# Table of computed maximum shift of a host atom, density of states near the Fermi level and outward shift of the neighbours for gallium vacancies

Calculations with PBEsol in GPAW 26.7.0 provided the maximum shift of a host atom, density of states near the Fermi level and outward shift of the neighbours of the 10 gallium vacancies collected in the following table.

```
crystal    crystal structure                                                     defect  max. shift of a host atom (Å)  DOS within 0.4 eV of the Fermi level (states/eV per atom)  mean outward shift of neighbours (Å)
YGa2                  P6/mmm                               Ga vacancy, cell of 23 atoms                           0.25                                                       0.56                                  -0.3
SrGa2                 P6/mmm                               Ga vacancy, cell of 23 atoms                           0.05                                                       0.49                                   0.0
Ga2GeTe4                   –          Ga vacancy (site 1 of 2), sheet, cell of 27 atoms                           0.34                                                       0.44                                   0.0
NbVGa6                  C2/m  Ga vacancy (next to 8 Ga, 3 Nb and 1 V), cell of 23 atoms                           0.19                                                       0.40                                  -0.1
Al2Ga                   C2/m                               Ga vacancy, cell of 35 atoms                           0.10                                                       0.39                                  -0.1
YGa3                P6_3/mmc                               Ga vacancy, cell of 23 atoms                           0.09                                                       0.37                                   0.0
Ga6Bi5Sb                Pmm2                 Ga vacancy (site 4 of 4), cell of 23 atoms                           0.46                                                       0.36                                  -0.4
AlGaAu                  R-3m                               Ga vacancy, cell of 23 atoms                           0.07                                                       0.34                                   0.0
Li3Ga2Ag3              P-6m2                 Ga vacancy (site 1 of 2), cell of 23 atoms                           0.08                                                       0.33                                   0.0
Ga2Cu                 P4/mmm                               Ga vacancy, cell of 23 atoms                           0.18                                                       0.31                                  -0.1
```

The table shows a tendency for the maximum shift of a host atom to decrease as the outward shift of the neighbours increases, such that crystals with a larger outward shift of the neighbours mostly have a smaller maximum shift of a host atom. The Ga vacancy in Ga2GeTe4 and the Ga vacancy in Al2Ga do not follow the tendency. The outward shift of the neighbours is 0.0 Å for the Ga vacancy in Ga2GeTe4 and -0.1 Å for the Ga vacancy in Al2Ga, so larger for the Ga vacancy in Ga2GeTe4, while the maximum shift of a host atom of the Ga vacancy in Ga2GeTe4 (0.34 Å) is larger than that of the Ga vacancy in Al2Ga (0.10 Å). Among the crystals in the table, the Ga vacancy in Ga6Bi5Sb has the largest maximum shift of a host atom, at 0.46 Å, and the Ga vacancy in SrGa2 has the smallest maximum shift of a host atom, at 0.05 Å.